**A look at the substitution energy and distance to the site's neighbours of point defects in crystals that contain antimony**

For this comparison I took 16 point defects in crystals that contain antimony and calculated their substitution energy and distance to the site's neighbours with PET-OMat-S, using UPET 0.3.1.

| crystal | crystal structure | defect | substitution energy (eV) | mean distance to neighbours (Å) |
|---|---|---|---|---|
| GaAlSb2 | R3m | Zn-doped, cell of 28 atoms | 0.300 | 2.6531 |
| ScBiSb2Se6 | – | Cd-doped, sheet, cell of 40 atoms | 3.078 | 3.2291 |
| In2BiSb | – | Ge-doped, sheet, cell of 24 atoms | 0.617 | 2.9522 |
| Na3Sb | P6_3/mmc | Ca-doped, cell of 24 atoms | −0.380 | 3.4616 |
| Al3SbAsP | P3m1 | Te-doped, +2.4% biaxial strain in the (0001) plane, cell of 24 atoms | −0.266 | 2.7220 |
| Al4GaSbAs4 | R3m | Te-doped, cell of 30 atoms | 0.540 | 2.7464 |
| AlGa2In2Sb5 | Imm2 | Pb-doped, cell of 30 atoms | 0.776 | 2.9826 |
| BiSbTe2Se | – | As-doped, sheet, cell of 20 atoms | 0.912 | 3.0349 |
| In3SbP2 | P3m1 | Sn-doped, cell of 24 atoms | 0.501 | 2.8104 |
| RuSbAs | Pmn2_1 | Ge-doped, −1% biaxial strain in the (010) plane, cell of 24 atoms | 0.555 | 2.5609 |
| SrCu2Sb2 | Cmme | Ag-doped, cell of 30 atoms | 0.140 | 2.8412 |
| Sb4Te3Se3 | – | Cl-doped, sheet, cell of 20 atoms | −0.587 | 2.9211 |
| Al4SbAs3 | P-43m | Se-doped, cell of 32 atoms | −1.058 | 2.6031 |
| GeSb2Te2Se2 | R-3m | Br-doped, cell of 28 atoms | −0.667 | 3.2747 |
| Al3SbAs2 | I-4m2 | Sn-doped, cell of 30 atoms | 1.120 | 2.6309 |
| SnSb2Te4 | – | Ga-doped, sheet, cell of 28 atoms | 0.134 | 3.0757 |

Of all the crystals in the table, Ca-doped Na3Sb has the largest distance to the site's neighbours, 3.4616 Å. The smallest distance to the site's neighbours, 2.5609 Å, belongs to Ge-doped RuSbAs. Here the substitution energy and the distance to the site's neighbours appear to go their own ways. The defects are neutral, and their energies are for atoms exchanged with the pure elements.